The table lists the densities of states near the Fermi level of 12 crystals that contain silicon, calculated with PBE+rVV10L in VASP. Before these calculations, all structures had been relaxed with PBE. The mean atomic mass is not a calculated result but follows from the formula.

```
crystal      structure  mean atomic mass (u)  DOS within 0.2 eV of the Fermi level (states/eV per atom)
SnGeSiC           P3m1                    58                                                       0.07
PdPtSi2         Pmn2_1                    89                                                       0.24
Ni3Pd3Si2Ge        P-6                    69                                                       0.27
ZrNiSi2         Pmn2_1                    52                                                       0.29
Ni2SiGe         P2_1/m                    55                                                       0.32
ZnSiSbAs           R3m                    73                                                       0.34
TiSi2             Fddd                    35                                                       0.37
SrSi              Cmcm                    58                                                       0.39
Co3PdSi3Ge          R3                    55                                                       0.44
ZrFePdSi2        I-4m2                    62                                                       0.55
TiTa3Si4         Pm-3m                    88                                                       0.61
CeNiSi2           Cmcm                    64                                                       1.15
```

In this table, mean atomic mass and density of states near the Fermi level show no clear relation.